### Table of formation energy and lattice parameter a for crystals of space group I4/mcm that contain indium

PET-OMAD-S calculations in UPET supply the formation energy and lattice parameter a for the 9 crystals of space group I4/mcm that contain indium of this table.

\begin{tabular}{lrr}
\hline
crystal & formation energy (eV/atom) & a (Å) \\
\hline
LiInSe2 & -0.707 & 7.380 \\
ScInSe2 & -0.997 & 7.765 \\
InS & -0.445 & 7.653 \\
In2Cu & -0.013 & 6.609 \\
NaInSe2 & -0.773 & 7.628 \\
GaInSe2 & -0.470 & 7.918 \\
La3GaIn4 & -0.513 & 8.533 \\
KInSe2 & -0.885 & 8.007 \\
InAgI2 & -0.415 & 8.201 \\
\hline
\end{tabular}

La3GaIn4 has the largest lattice parameter a in the table (8.533 Å). The smallest belongs to In2Cu (6.609 Å). Across these crystals, the formation energy gives no clear guide to the lattice parameter a.